Below are 7 films that contain oxygen. The ionisation energy and electron affinity shown for them are r2SCAN+rVV10 results from VASP 6.6.1. One point on the geometry. The structures come from an earlier relaxation with r2SCAN.

| crystal | crystal structure | film | ionisation energy (eV) | electron affinity (eV) |
|---|---|---|---|---|
| ThSeO(100) | P4/nmm | 4.0 Å | 6.333 | 3.1 |
| Al2CO(11-20) | P-6m2 | 5.2 Å | 4.998 | 2.9 |
| ZrGeO4(010) | Cmmm | 13.4 Å | 7.684 | 5.9 |
| Ga2O3(0001) | R-3c | 6.7 Å | 7.277 | 3.6 |
| PbO2(110) | rutile | 14.1 Å | 7.788 | 7.6 |
| SiO2(001) | rutile | 4.0 Å | 7.271 | 4.5 |
| HfMoN2O2(110) | C2/m | 11.2 Å | 6.210 | 4.5 |

PbO2(110) has the largest electron affinity here, 7.6 eV. Al2CO(11-20) has the smallest, 2.9 eV. Put the ionisation energy next to the electron affinity. Where the ionisation energy is higher, the electron affinity is mostly larger as well. Not every pair follows this. For Ga2O3(0001), the ionisation energy is 7.277 eV, above the 6.210 eV of HfMoN2O2(110). But the electron affinity of Ga2O3(0001) is 3.6 eV, which is smaller than the 4.5 eV of HfMoN2O2(110).